Computed formation energy and effective hole mass for crystals of space group R3m

The following table gives the formation energy and effective hole mass for 13 crystals of space group R3m. Every entry is the result of a PW91 calculation performed with SIESTA 5.4.2.

\begin{tabular}{lrr}
\hline
crystal & formation energy (eV/atom) & hole mass (mₑ) \\
\hline
ScZnTlO4 & -2.041 & 1.45 \\
Mg2Zn2GeO5 & -1.777 & 4.07 \\
Mg4CdS5 & -1.393 & 0.63 \\
Mg3Cd2TeS4 & -1.065 & 0.32 \\
MgZn4S5 & -0.969 & 0.48 \\
MgCd4SeS4 & -0.847 & 0.40 \\
Zn4HgS5 & -0.717 & 0.48 \\
InAgPt3O8 & -0.680 & 2.78 \\
MgCd4Te2Se3 & -0.648 & 0.21 \\
Cd4HgS5 & -0.629 & 0.25 \\
Al4Ga3As2P5 & -0.545 & 0.23 \\
Al7Sb4P3 & -0.335 & 0.26 \\
GaBP2 & -0.188 & 0.27 \\
\hline
\end{tabular}

The highest formation energy in the table belongs to GaBP2 and the lowest to ScZnTlO4. There is a tendency, though not a strict one, for the effective hole mass to decrease as the formation energy increases. Consider InAgPt3O8 and Mg3Cd2TeS4. The formation energy is −0.680 eV/atom for InAgPt3O8 and −1.065 eV/atom for Mg3Cd2TeS4, so InAgPt3O8 has the higher formation energy. Its effective hole mass, however, is larger: 2.78 mₑ, as against 0.32 mₑ. The mean formation energy is −1.499 eV/atom for the 3 crystals that contain oxygen and −0.734 eV/atom for all the others.